This entry collects calculated values of the maximum atomic spin moment and gap between filled and empty levels for 19 point defects in crystals that contain gallium. All calculations were carried out in VASP at the r2SCAN level.

| crystal | crystal structure | defect | max. spin moment of an atom (μB) | gap between filled and empty levels (eV) |
|---|---|---|---|---|
| Al2GaInS6 | R3 | Cd-doped, cell of 30 atoms | 0.084 | 0.000 |
| Al5GaSb2P4 | Cm | P vacancy (site 2 of 4), cell of 23 atoms | 0.085 | 0.000 |
| Sc3Al2GaN6 | R3 | N vacancy (site 2 of 4), cell of 23 atoms | 0.133 | 0.468 |
| Ga2CdSe4 | I-4 | Ge-doped, cell of 35 atoms | 0.158 | 0.211 |
| AlGaIn2N4 | I-4 | 12.5% Cd | 0.160 | 0.000 |
| AlGaAsP | R3m | As vacancy, cell of 27 atoms | 0.225 | 0.442 |
| AlGaB4N6 | Cm | Pb-doped, cell of 72 atoms | 0.240 | 0.601 |
| GaN | wurtzite | Te-doped, cell of 36 atoms | 0.274 | 0.000 |
| Al6GaP7 | Cm | Al vacancy (site 5 of 6), cell of 41 atoms | 0.310 | 0.330 |
| ScZnGaO4 | R3m | P-doped, cell of 28 atoms | 0.347 | 0.000 |
| Sr6GaN5 | P6_3/mcm | C-doped, cell of 24 atoms | 0.355 | 0.608 |
| GaCuO2 | Pna2_1 | Pb-doped, cell of 32 atoms | 0.361 | 0.060 |
| ZnGa2O4 | spinel | Zn vacancy, cell of 27 atoms | 0.423 | 0.207 |
| Al2Ga3InN6 | Cm | Ga vacancy (site 3 of 3), cell of 35 atoms | 0.503 | 0.070 |
| Al3GaO6 | R3 | Ga vacancy, cell of 39 atoms | 0.561 | 0.241 |
| GaIn3P4 | Cm | Ti-doped, cell of 32 atoms | 0.784 | 0.319 |
| Ga2O3 | C2/m | 12.5% Ni | 0.880 | 0.451 |
| Ga2NiS4 | – | Ni vacancy, sheet, cell of 27 atoms | 1.100 | 0.000 |
| CrGaO3 | R3c | 25% Ge | 3.230 | 0.000 |

Within this table, the maximum atomic spin moment and the gap between filled and empty levels show no clear relation to each other.